Each of the 9 point defects in crystals that contain hafnium in this table has its maximum shift of a host atom, outward shift of the neighbours and defect formation energy given, calculated with PBE in VASP.

```
crystal     crystal structure                                                                     defect  max. shift of a host atom (Å)  mean outward shift of neighbours (Å)  defect formation energy (eV)
ZrHfCN                    R3m  N-on-C antisite, +2% biaxial strain in the (0001) plane, cell of 28 atoms                            0.0                                 0.017                          -1.5
Hf3TiC4                  Cmmm                                        Hf-on-Ti antisite, cell of 32 atoms                            0.0                                 0.039                          -0.4
ZrHfO4                   P2_1                                        Hf-on-Zr antisite, cell of 24 atoms                            0.0                                -0.014                          -0.3
ZrHfSi2O8               I-4m2                          Zr-on-Si antisite (site 1 of 2), cell of 36 atoms                            0.3                                 0.243                           1.3
Hf6AlSiC4               P-6m2                                 Hf vacancy (site 1 of 3), cell of 35 atoms                            0.6                                 0.151                           5.2
HfVH4                    R-3m                                                V vacancy, cell of 23 atoms                            0.1                                 0.048                           1.0
Hf2Al3Cu                 R-3m                                        Al-on-Cu antisite, cell of 24 atoms                            0.1                                 0.077                          -0.3
SrSc2HfGe2               I4mm                                 Ge vacancy (9-fold site), cell of 29 atoms                            0.5                                 0.044                           2.5
Hf2SiGeO8                 I-4                                 O vacancy (next to 1 Si), cell of 23 atoms                            0.2                                -0.208                           5.8
```

The defect formation energy ranges from -1.5 eV for the N-on-C antisite in ZrHfCN up to 5.8 eV for the O vacancy in Hf2SiGeO8. Crystals with a higher defect formation energy mostly have a larger maximum shift of a host atom too. The Ge vacancy in SrSc2HfGe2 and the O vacancy in Hf2SiGeO8 are one counterexample. The defect formation energy of the O vacancy in Hf2SiGeO8 (5.8 eV) is higher than that of the Ge vacancy in SrSc2HfGe2 (2.5 eV), but the maximum shift of a host atom of the O vacancy in Hf2SiGeO8 (0.2 Å) is smaller than that of the Ge vacancy in SrSc2HfGe2 (0.5 Å). Mean defect formation energy: 4.1 eV for the 3 crystals that contain silicon, 0.2 eV for all others. These are neutral defects. Atoms removed or added are exchanged with the pure elements.